### Crystals of space group Pm-3n: lattice parameter a, density, elastic constant C44 and shear modulus

Calculated lattice parameter a, density, elastic constant C44 and shear modulus for 11 crystals of space group Pm-3n follow. Method: r2SCAN, program: unnamed code.

```
crystal  a (Å)  density (g/cm³)  C44 (GPa)  shear modulus (GPa)
Nb3Sb     5.28             9.03      73.56                86.04
TiMo3     5.02             8.79      42.52                71.69
V3Ni      4.64             7.05      85.20               104.49
AgMo3     5.02            10.41      29.01                57.11
Nb3Si     5.10             7.69      71.19                79.30
Zr3Al     5.54             5.86      45.32                50.89
Mo3Ge     4.93             9.96     112.95               128.95
Nb3Ni     5.07             8.60      63.28                84.35
Ta3Si     5.10            14.31      67.26                82.49
V3Si      4.68             5.87      53.00                42.38
AlW3      4.97            15.64     129.00               155.40
```

Shear modulus is highest for AlW3, at 155.40 GPa, and lowest for V3Si, at 42.38 GPa. A higher elastic constant C44 generally goes with a higher shear modulus, though not in every case.

Compare Nb3Si and Nb3Ni: elastic constant C44 is 71.19 GPa and 63.28 GPa, shear modulus is 79.30 GPa and 84.35 GPa. So Nb3Si has the higher elastic constant C44 but the lower shear modulus. Shear modulus climbs steadily along the series V3Si 42.38 GPa, Nb3Si 79.30 GPa, Ta3Si 82.49 GPa.